# Crystals that contain lanthanum: calculated minimum direct gap, density and volume per atom

Calculations with PBE in VASP supply the minimum direct gap, density and volume per atom of 17 crystals that contain lanthanum, and the table collects the results. The mean atomic mass requires no calculation of the crystal at all, since it follows from the formula.

| crystal | structure | minimum direct gap (eV) | density (g/cm³) | mean atomic mass (u) | volume per atom (Å³) |
|---|---|---|---|---|---|
| NaLaTi2O6 | I-42m | 2.1 | 4.992 | 35 | 11.76 |
| KLaZr2O6 | I-42m | 3.6 | 5.365 | 46 | 14.13 |
| LaCr2BO6 | R32 | 1.4 | 5.400 | 35 | 10.75 |
| Ba2LaNbO6 | Amm2 | 2.6 | 5.428 | 60 | 18.43 |
| LaY2NbO7 | Cmcm | 3.1 | 5.681 | 47 | 13.86 |
| RbLaZr2O6 | Amm2 | 3.5 | 5.688 | 50 | 14.68 |
| La2O3 | Ia-3 | 3.7 | 5.841 | 65 | 18.52 |
| KLaHf2Se6 | P4/mmm | 0.6 | 5.956 | 101 | 28.12 |
| LaAgSO | I-4m2 | 1.6 | 5.961 | 74 | 20.53 |
| La2TiSnO6 | R-3 | 1.4 | 6.044 | 54 | 14.85 |
| LaTiNO2 | Pmma | 0.8 | 6.186 | 47 | 12.50 |
| La2ScInO6 | P2_1/c | 3.5 | 6.316 | 53 | 14.03 |
| LaLuSc2O6 | R32 | 3.8 | 6.377 | 50 | 13.01 |
| LaGaIn2O6 | R3 | 2.0 | 6.749 | 53 | 13.15 |
| LaScTa2O8 | P2 | 4.0 | 7.097 | 56 | 13.14 |
| KLaHf2O6 | Amm2 | 3.8 | 7.430 | 63 | 14.10 |
| LaAuO2 | R-3m | 2.7 | 7.765 | 92 | 19.67 |

If we order the crystals by volume per atom, we see that those with a larger volume per atom mostly also have a higher mean atomic mass, though not in every case. Compare KLaZr2O6 with LaScTa2O8: KLaZr2O6 has the larger volume per atom, 14.13 Å³ against 13.14 Å³, while its mean atomic mass of 46 u is lower than the 56 u of LaScTa2O8. Among the crystals in the table, 3 contain potassium. Their mean volume per atom is 18.78 Å³, whereas the mean for the others is 14.92 Å³.